Comparison of crystals of space group Cm by volume per atom, effective hole mass, density and formation energy

Below are 10 crystals of space group Cm with their volume per atom, effective hole mass, density and formation energy, each calculated in VASP 6.6.1 using PBEsol.

| crystal | volume per atom (Å³) | hole mass (mₑ) | density (g/cm³) | formation energy (eV/atom) |
|---|---|---|---|---|
| AlGa5As3P3 | 21.39 | 0.17 | 4.5 | -0.367 |
| Al6GaInAs2P6 | 21.58 | 0.27 | 3.3 | -0.460 |
| AlGa2In2P5 | 22.13 | 0.22 | 4.1 | -0.344 |
| Si5Ge3 | 20.95 | 0.17 | 3.6 | 0.009 |
| HfTiW2N4O4 | 13.13 | 1.78 | 7.5 | -1.714 |
| LaP3O8 | 12.16 | 1.77 | 4.1 | -2.239 |
| Al5GaAs2P4 | 21.20 | 0.35 | 3.1 | -0.492 |
| Al7Ga2As6P3 | 22.01 | 0.23 | 3.7 | -0.437 |
| YSc4Ga2N7 | 11.36 | 0.66 | 5.3 | -1.451 |
| Al6Sb2As3P | 24.44 | 0.24 | 3.7 | -0.322 |

A higher formation energy mostly goes with a larger volume per atom. Compare Si5Ge3 with Al7Ga2As6P3: the formation energy of Si5Ge3 is higher at 0.009 eV/atom (against -0.437 eV/atom), but its volume per atom of 20.95 Å³ is smaller than the 22.01 Å³ of Al7Ga2As6P3. At the top in volume per atom stands Al6Sb2As3P with 24.44 Å³, at the bottom YSc4Ga2N7 with 11.36 Å³.